Progress table: formation energy, density and mean nearest-neighbour distance of crystals that contain mercury

So far I have finished 13 crystals that contain mercury. The table shows their formation energy, density and mean nearest-neighbour distance, all calculated with revTPSS in VASP.

```
crystal	structure	formation energy (eV/atom)	density (g/cm³)	mean nearest-neighbour distance (Å)
HgPb	WC type	-0.01	12.69	3.29
Hg4TeSe2S	P4/mmm	-0.03	9.62	2.75
HgPb4Te4Se	R3m	-0.32	8.46	3.12
Hg2TeSe	P3m1	-0.11	7.69	2.73
Hg4Te3Se	P-43m	-0.11	7.68	2.77
Hg3TeSeS	Imm2	-0.10	7.60	2.68
Hg3PbTe4	P-43m	-0.07	7.07	2.90
HgAs2O6	P-31m	-1.03	6.97	1.92
MgHg3Te4	P-43m	-0.29	6.70	2.83
Zn2Hg2PbS5	Imm2	-0.36	6.12	2.45
Zn2CdHg2S5	Imm2	-0.42	5.74	2.42
Zn2Hg2SnS5	Imm2	-0.34	5.73	2.44
MgZn2Hg2S5	Imm2	-0.61	5.23	2.40
```

Broadly, a crystal with a larger mean nearest-neighbour distance also has a higher formation energy in these results. I note an exception in HgPb4Te4Se compared with Hg4TeSe2S: its mean nearest-neighbour distance is larger (3.12 Å versus 2.75 Å), while its formation energy is lower (-0.32 eV/atom versus -0.03 eV/atom). The same kind of exception appears for MgHg3Te4 and Hg3TeSeS. With 2.83 Å, the mean nearest-neighbour distance of MgHg3Te4 is larger than the 2.68 Å of Hg3TeSeS, yet the formation energy of MgHg3Te4, -0.29 eV/atom, is lower than that of Hg3TeSeS, -0.10 eV/atom. Among the crystals that contain tellurium, 7 in all, the formation energy averages -0.15 eV/atom, against -0.46 eV/atom for the others. The formation energy ranges from -1.03 eV/atom for HgAs2O6 to -0.01 eV/atom for HgPb.